This table summarizes calculated values of mean nearest-neighbour distance and effective hole mass for 10 crystals of three elements. Each value comes from PBE, as implemented in the unnamed code.

```
crystal   structure  mean nearest-neighbour distance (Å)  hole mass (mₑ)
Li6BiAs      P4/mmm                               2.7559             0.3
AlGa5P6          R3                               2.3808             0.3
NaAu7O4        C2/m                               2.0662             0.4
Ag8SO3        F-43m                               2.1174             0.6
Si7GeC8         R3m                               1.9007             0.6
Si7SnC8          Pm                               1.9037             0.7
GeSnF4       C222_1                               2.0075             1.5
VInO4          Cmmm                               1.9224             2.1
Hf3Si3N8        P-6                               1.8378             3.0
KAlF4         I-4m2                               1.8923             4.2
```

The mean nearest-neighbour distance and the effective hole mass broadly move in opposite directions: where the mean nearest-neighbour distance is larger, the effective hole mass is usually smaller. An example of an exception is provided by GeSnF4 and Si7GeC8. The mean nearest-neighbour distance is larger for GeSnF4 (2.0075 Å) than for Si7GeC8 (1.9007 Å), but the effective hole mass is larger for GeSnF4, at 1.5 mₑ against 0.6 mₑ. Of all entries, Li6BiAs shows the largest mean nearest-neighbour distance and Hf3Si3N8 the smallest.